**Table of mean nearest-neighbour distance, band gap and electron affinity for films with (001) faces**

With the unnamed code, the mean nearest-neighbour distance, band gap and electron affinity were computed at the r2SCAN level for 9 films with (001) faces, which are collected in the following table.

| crystal | crystal structure | film | mean nearest-neighbour distance (Å) | band gap (eV) | electron affinity (eV) |
|---|---|---|---|---|---|
| Li2O(001) | Pnma | 14.6 Å | 1.9063 | 3.13 | 0.859 |
| ZrO2(001) | Pnma | 4.8 Å | 2.0007 | 3.87 | 2.290 |
| Mg3Zn2O5(001) | Immm | 22.7 Å | 2.0793 | 1.84 | 4.089 |
| RuS2(001) | Pnnm | 14.4 Å | 2.2391 | 0.30 | 4.703 |
| LiAgCl2(001) | – | 11 Å, Li at the surface | 2.5593 | 2.63 | 3.089 |
| AgCl(001) | rock salt | 22.2 Å | 2.7551 | 1.54 | 4.157 |
| HfTe2(001) | Fd-3m | 11.3 Å | 2.8169 | 0.30 | 5.007 |
| MgTe(001) | rock salt | 9.0 Å | 2.9017 | 1.07 | 4.200 |
| PbSe(001) | rock salt | 9.2 Å | 2.9861 | 1.08 | 3.546 |

Of all entries, HfTe2(001) has the largest electron affinity, at 5.007 eV, and Li2O(001) the smallest, at 0.859 eV. In general, a larger electron affinity goes with a smaller band gap in this table, although the relation does not hold for every pair.

Against this tendency, the band gap of ZrO2(001) (3.87 eV) is larger than that of Li2O(001) (3.13 eV), even though the electron affinity of ZrO2(001) (2.290 eV) is larger than that of Li2O(001) (0.859 eV). Averaged over the 3 crystals that contain oxygen, the electron affinity is 2.413 eV. For the other crystals the average is 4.117 eV.